### Table of band gaps for crystals that contain fluorine

This table holds calculated values for 12 crystals that contain fluorine. It gives their band gaps. rSCAN in VASP was used. The mean atomic mass comes from the formula, not from the calculations.

| crystal | structure | mean atomic mass (u) | band gap (eV) |
|---|---|---|---|
| BiTeF | P6_3mc | 118.53 | 1.42 |
| TaO2F | P4/mmm | 57.99 | 1.96 |
| Rb2InAgF6 | Fm-3m | 50.76 | 2.21 |
| SbO2F | P4/mmm | 43.19 | 0.00 |
| ZrNF | half-Heusler | 41.41 | 3.63 |
| NbO2F | P4/mmm | 35.98 | 1.36 |
| ZnF2 | rutile | 34.46 | 4.20 |
| VO2F | P4/mmm | 25.48 | 0.00 |
| MgF2 | rutile | 20.77 | 8.09 |
| LiBF4 | P-43m | 15.62 | 9.76 |
| LiF | rock salt | 12.97 | 10.67 |
| LiHF2 | R-3m | 11.49 | 9.14 |

Crystals with a larger band gap mostly have a lower mean atomic mass. The tendency does not hold for Rb2InAgF6 and VO2F. The band gap of Rb2InAgF6 is larger (2.21 eV, against 0.00 eV for VO2F). Its mean atomic mass is higher (50.76 u, against 25.48 u). The trend likewise fails for BiTeF and SbO2F. With 1.42 eV, BiTeF has a larger band gap than SbO2F at 0.00 eV. But BiTeF has a higher mean atomic mass: 118.53 u against 43.19 u.